Listed below are 8 crystals of space group P-42m together with their formation energy and lattice parameter c. The values come from WC calculations performed in SIESTA.

```
crystal     formation energy (eV/atom)  c (Å)
Zr2HfTiO8                        -3.62   5.05
Cu2AuAsS4                        -0.06   5.28
Li2AuAsS4                        -0.48   5.49
Ag2AuAsS4                         0.04   5.69
Zn2CdP2                           0.10   5.87
MgZn2CdSe4                       -0.75   5.95
Zr2HfTiS8                        -1.51   6.10
Zr2HfTiSe8                       -1.08   6.41
```

Comparing the lattice parameter c with the formation energy across the table reveals no consistent pattern. The highest formation energy in the table belongs to Zn2CdP2 (0.10 eV/atom), and the lowest to Zr2HfTiO8 (-3.62 eV/atom).